### Crystals of space group Pm-3m that contain nitrogen: lattice parameter a and degree of spin polarisation near the Fermi level

The table below lists 16 crystals of space group Pm-3m that contain nitrogen with their lattice parameter a and degree of spin polarisation near the Fermi level, all calculated with PBE in VASP 6.6.1.

\begin{tabular}{lrr}
\hline
crystal & a (Å) & degree of spin polarisation (\%) \\
\hline
Co4N & 3.72 & 80.8 \\
ZnCo3N & 3.74 & 32.9 \\
VCo3N & 3.75 & 36.0 \\
Mn3AlN & 3.77 & 26.0 \\
Mn3GaN & 3.77 & 29.8 \\
Mn3ZnN & 3.78 & 21.8 \\
GaFe3N & 3.79 & 11.8 \\
Cr3PtN & 3.84 & 5.8 \\
Mn3SnN & 3.87 & 5.6 \\
Mn3InN & 3.88 & 20.8 \\
TlCo3N & 3.89 & 41.7 \\
Mn3PdN & 3.93 & 29.6 \\
VAl3N & 4.02 & 88.2 \\
Hf3CrN4 & 4.48 & 14.3 \\
TiIn3N4 & 4.63 & 85.4 \\
Sm3InN & 5.01 & 75.2 \\
\hline
\end{tabular}

For this set, knowing the lattice parameter a tells you little about the degree of spin polarisation near the Fermi level. The 3 crystals that contain indium have a mean degree of spin polarisation near the Fermi level of 60.5 %, against 32.6 % for the rest.